## Crystals of space group C2/m compared by volume per atom, density and formation energy

We calculate the volume per atom, density and formation energy of 15 crystals of space group C2/m with rev-vdW-DF2 in CP2K and collect the values in the table below. The mean atomic mass is not a result of the calculations but follows from the formula.

| crystal | volume per atom (Å³) | mean atomic mass (u) | density (g/cm³) | formation energy (eV/atom) |
|---|---|---|---|---|
| Hf2TaW2C5 | 11.1 | 96.6 | 14.39 | −0.619 |
| Hf4Ta3C7 | 11.7 | 95.8 | 13.54 | −1.032 |
| Zr2W3Si4 | 16.0 | 94.0 | 9.76 | 0.009 |
| WSeS | 19.6 | 98.3 | 8.33 | −0.772 |
| Ti2Mo3 | 15.8 | 76.7 | 8.06 | −0.098 |
| HfPtSe4 | 23.7 | 114.9 | 8.05 | −0.810 |
| PtWSe2S2 | 20.9 | 100.2 | 7.97 | −0.325 |
| PtWS4 | 19.1 | 84.5 | 7.35 | −0.485 |
| NbAs2 | 18.5 | 80.9 | 7.28 | −0.532 |
| NbPtSe2S2 | 21.7 | 85.0 | 6.52 | −0.580 |
| TiPtSe2S2 | 21.1 | 77.5 | 6.11 | −0.800 |
| InSe | 27.3 | 96.9 | 5.90 | −0.490 |
| Sn6Te2SeS3 | 28.6 | 95.2 | 5.54 | −0.462 |
| As2Se3 | 24.3 | 77.4 | 5.28 | −0.134 |
| LiCu3Ru2S6 | 18.8 | 49.3 | 4.35 | −0.381 |

Crystals with a larger volume per atom mostly have a lower density. HfPtSe4 breaks the pattern relative to LiCu3Ru2S6. Its volume per atom is larger (23.7 Å³ against 18.8 Å³), and still its density is higher (8.05 g/cm³ against 4.35 g/cm³). We compare the two factors of the density. The volume per atom of HfPtSe4 is larger, which lowers its density, but its mean atomic mass of 114.9 u exceeds the 49.3 u of LiCu3Ru2S6 by enough that HfPtSe4 is still the denser crystal.